The gap between filled and empty levels and distance to the site's neighbours shown below were not measured but calculated, with r2SCAN in VASP, for 9 silicon-doped crystals that contain carbon.

| crystal | crystal structure | defect | gap between filled and empty levels (eV) | mean distance to neighbours (Å) |
|---|---|---|---|---|
| Na2MgC2O6 | R-3 | Si-doped, cell of 44 atoms | 5.17 | 1.5615 |
| Y2CN2O2 | P6_3/mmc | Si-doped, cell of 42 atoms | 2.42 | 1.5721 |
| Ag2CO3 | P2_1/m | Si-doped, cell of 36 atoms | 0.63 | 1.6084 |
| CuCSN | P6_3mc | Si-doped, cell of 32 atoms | 0.00 | 1.6401 |
| C | – | Si-doped, sheet, cell of 32 atoms | 0.12 | 1.7473 |
| GeC7 | P-43m | Si-doped, cell of 64 atoms | 2.67 | 1.7565 |
| ScAl3C3 | P6_3/mmc | Si-doped, cell of 42 atoms | 0.00 | 1.9318 |
| Al4C3 | R-3m | Si-doped, −1.5% biaxial strain in the (0001) plane, cell of 28 atoms | 0.09 | 2.1921 |
| Y2CS | R-3m | Si-doped, cell of 28 atoms | 0.00 | 2.7368 |

In most cases, the crystal with the larger gap between filled and empty levels of a pair is also the one whose distance to the site's neighbours is smaller, so one property tends to fall as the other rises. We should not expect the rule to hold for every pair. For Si-doped GeC7 and Si-doped Ag2CO3, the gap between filled and empty levels values are 2.67 eV and 0.63 eV, so Si-doped GeC7 has the larger one, but the distance to the site's neighbours values are 1.7565 Å and 1.6084 Å, and the distance to the site's neighbours of Si-doped GeC7 is larger. If we sort the table by distance to the site's neighbours, Si-doped Y2CS comes out on top with 2.7368 Å, and Si-doped Na2MgC2O6 sits at the bottom with 1.5615 Å.